# Point defects in crystals that contain lithium: maximum shift of a host atom and maximum gap near the Fermi level

The maximum shift of a host atom and maximum gap near the Fermi level in this table come from PBEsol calculations in the unnamed plane-wave code and cover 8 point defects in crystals that contain lithium.

| crystal | crystal structure | defect | max. shift of a host atom (Å) | max. gap near the Fermi level (eV) |
|---|---|---|---|---|
| LiF | rock salt | Li vacancy, cell of 53 atoms | 0.102 | 9.00 |
| Li2MnN2 | P-3m1 | N vacancy, cell of 44 atoms | 0.119 | 0.20 |
| LiIn2CuTe4 | I-4 | Li-on-Cu antisite, +2% biaxial strain in the (001) plane, cell of 32 atoms | 0.126 | 0.73 |
| BaLiAgGeSe4 | I-4 | Se-on-Ge antisite, cell of 32 atoms | 0.170 | 0.77 |
| NaLiNb2O6 | R3 | Li interstitial, cell of 41 atoms | 0.421 | 2.61 |
| NaLiTaNbO6 | R3 | Ta vacancy, cell of 39 atoms | 0.486 | 2.84 |
| Li2In2SeS3 | C2 | Se vacancy, cell of 47 atoms | 0.560 | 2.13 |
| Li2CrO4 | Cmcm | Li interstitial, cell of 29 atoms | 1.153 | 2.33 |

Of all entries, the Li vacancy in LiF has the largest maximum gap near the Fermi level, at 9.00 eV, and the N vacancy in Li2MnN2 has the smallest, at 0.20 eV. Between maximum gap near the Fermi level and maximum shift of a host atom there is no clear pattern in this table.